The table reports transverse speed of sound, elastic constant C11 and Poisson's ratio for 14 crystals of space group R3m. These values were not measured but calculated, with MACE-MPA-0 in MACE.

```
crystal	transverse speed of sound (km/s)	C11 (GPa)	Poisson's ratio
GdYO2	2.235	135.4	0.34
GeSnTeS	1.655	66.6	0.32
HfAlWC	2.622	298.8	0.32
ZrTi2NbN4	4.391	432.1	0.30
Al4Ga3As3P4	3.350	149.4	0.29
Ti2Si3C5	4.834	338.1	0.31
Al3NiAg	2.435	132.7	0.35
Zn3Hg2Se4S	1.769	79.6	0.33
Zr2Hf3CN4	3.723	459.0	0.26
ZrHf4C4N	4.101	541.3	0.22
Zn5TeSeS3	2.295	90.0	0.31
YNbNi2Sn2	2.835	200.0	0.28
CdAl2O4	3.001	245.5	0.36
Ge4TeS3	1.389	46.7	0.29
```

Values of the transverse speed of sound range from 1.389 km/s for Ge4TeS3 to 4.834 km/s for Ti2Si3C5. In most cases, the elastic constant C11 is higher where the transverse speed of sound is higher. The tendency does not hold for Al4Ga3As3P4 and HfAlWC. With a transverse speed of sound of 3.350 km/s, Al4Ga3As3P4 exceeds HfAlWC (2.622 km/s), but its elastic constant C11, 149.4 GPa, is lower than that of HfAlWC, 298.8 GPa. Averaged over the 4 crystals that contain sulfur, the transverse speed of sound is 1.777 km/s. For the other crystals, the average is 3.353 km/s.